### Calculated band gaps for crystals of three elements

The values in the table were obtained from r2SCAN calculations in GPAW and cover the band gaps of 7 crystals of three elements. The mean atomic mass in the table was not a result of the calculations but followed from the formula of each crystal.

```json
[
  {"crystal": "SiGeO4", "structure": "P2_1/c", "mean atomic mass (u)": 27.45, "band gap (eV)": 3.88},
  {"crystal": "GePb6C", "structure": "Cm", "mean atomic mass (u)": 165.98, "band gap (eV)": 0.00},
  {"crystal": "Ge3SnO8", "structure": "P2/m", "mean atomic mass (u)": 38.72, "band gap (eV)": 1.95},
  {"crystal": "TiIrSb", "structure": "half-Heusler", "mean atomic mass (u)": 120.62, "band gap (eV)": 1.08},
  {"crystal": "BaRuO3", "structure": "P6_3/mmc", "mean atomic mass (u)": 57.28, "band gap (eV)": 0.00},
  {"crystal": "MgWO4", "structure": "P2/c", "mean atomic mass (u)": 45.36, "band gap (eV)": 3.74},
  {"crystal": "K6Si2O7", "structure": "P2_1/c", "mean atomic mass (u)": 26.85, "band gap (eV)": 4.27}
]
```

A larger band gap tended to go with a lower mean atomic mass in this set. The tendency did not hold for TiIrSb and BaRuO3. Although the band gap of TiIrSb was larger (1.08 eV, compared with 0.00 eV), its mean atomic mass came out higher (120.62 u, compared with 57.28 u).